# Results for crystals of space group R3m: minimum optical phonon frequency and elastic constant C13

Listed below are 11 crystals of space group R3m with their minimum optical phonon frequency and elastic constant C13. All values were calculated with PBEsol in the unnamed code.

```
crystal      min. optical phonon at Γ (cm⁻¹)  C13 (GPa)
MgGaInSe4                                 31       29.6
GaAgSn                                    50       60.8
CuGeAsSe                                  52       43.3
Al2Ga2Sb3As                               36       29.0
Ga3In2As2P3                               37       36.7
NbAlC                                    266      119.4
Si9Ge5                                    46       37.5
GaIn3N4                                   61       86.1
Ti2Pt2SiGe                                90      113.0
ZrAlCN                                   167      101.0
TiSiC2                                   164      102.2
```

A tendency can be seen for the minimum optical phonon frequency to be higher where the elastic constant C13 is higher. An exception is seen with Ti2Pt2SiGe and ZrAlCN: Ti2Pt2SiGe has the higher elastic constant C13 (113.0 GPa against 101.0 GPa), yet its minimum optical phonon frequency (90 cm⁻¹) is lower than that of ZrAlCN (167 cm⁻¹).

It cannot be concluded from these calculations that all of the crystals can be made. Some of them have so far existed only on paper.